# A table of crystals that contain molybdenum with their longitudinal speed of sound, formation energy and Debye temperature

For 10 crystals that contain molybdenum, the table gives the longitudinal speed of sound, formation energy and Debye temperature. These are calculated values, obtained with PET-OMat-S in UPET.

| crystal | longitudinal speed of sound (km/s) | formation energy (eV/atom) | elastic Debye temperature (K) |
|---|---|---|---|
| Ag3Mo5 (C2/m) | 4.657 | 0.506 | 236.8 |
| TaNb3Mo2 (P-3m1) | 4.803 | −0.054 | 225.1 |
| TaMoN (R3m) | 5.278 | −0.502 | 343.3 |
| Nb2CrMo3 (R-3m) | 5.480 | 0.079 | 291.0 |
| Ni5RhMo2 (Amm2) | 5.910 | −0.069 | 432.9 |
| NbMo2 (P-3m1) | 5.928 | −0.072 | 384.9 |
| MnMo3 (R-3m) | 5.977 | 0.100 | 416.4 |
| TaWMo2N4 (Amm2) | 6.891 | −0.579 | 560.4 |
| Mo3AsP2 (P-62c) | 6.949 | −0.507 | 546.7 |
| Mg2CrMoN4 (P-3m1) | 9.101 | −0.827 | 876.5 |

- The formation energy ranges from −0.827 eV/atom for Mg2CrMoN4 up to 0.506 eV/atom for Ag3Mo5.
- On the whole, the Debye temperature is lower where the formation energy is higher, although this is a tendency and not a strict rule.
- Ni5RhMo2 and TaMoN go against this. Although Ni5RhMo2 has the higher formation energy of the two (−0.069 eV/atom and −0.502 eV/atom), its Debye temperature of 432.9 K is higher than the 343.3 K of TaMoN.
- Splitting the table in two, we find a mean formation energy of −0.636 eV/atom for the 3 crystals that contain nitrogen and of −0.002 eV/atom for the rest.